**Computed change in volume per atom, distance to the site's neighbours and density of states near the Fermi level for boron-doped crystals that contain nitrogen**

The entries in the table are the change in volume per atom, distance to the site's neighbours and density of states near the Fermi level of 11 boron-doped crystals that contain nitrogen, computed with PBEsol in the unnamed plane-wave code.

| crystal | crystal structure | defect | change in volume (%) | mean distance to neighbours (Å) | DOS within 0.4 eV of the Fermi level (states/eV per atom) |
|---|---|---|---|---|---|
| WN | WC type | B-doped, cell of 36 atoms | 0.42 | 2.1938 | 0.468 |
| Nb5C2N3 | P-6m2 | B-doped, cell of 40 atoms | 0.56 | 2.2570 | 0.462 |
| TaCr3CN3 | P3m1 | B-doped, cell of 32 atoms | 0.59 | 2.1711 | 0.502 |
| CrMoCN | P-6m2 | B-doped, cell of 32 atoms | 0.60 | 2.1319 | 0.392 |
| HfNbCN | R3m | B-doped, cell of 28 atoms | 0.65 | 2.2548 | 0.314 |
| Ta6C2N | P312 | B-doped, cell of 27 atoms | 0.70 | 2.1958 | 0.350 |
| Zr2CN | R-3m | B-doped, cell of 32 atoms | 0.73 | 2.3396 | 0.272 |
| TaNbN2 | P-6 | B-doped, cell of 36 atoms | 0.81 | 2.1652 | 0.127 |
| Zr3InN2 | P6_3/mmc | B-doped, cell of 36 atoms | 1.32 | 2.3224 | 0.446 |
| Ti2N | I4_1/amd | B-doped, cell of 30 atoms | 1.43 | 2.1158 | 0.511 |
| ZrHfN | Cmmm | B-doped, cell of 24 atoms | 1.81 | 2.3189 | 0.502 |

Knowing the density of states near the Fermi level of a crystal in this table tells us little about its distance to the site's neighbours. The largest distance to the site's neighbours in the table belongs to B-doped Zr2CN (2.3396 Å), the smallest to B-doped Ti2N (2.1158 Å).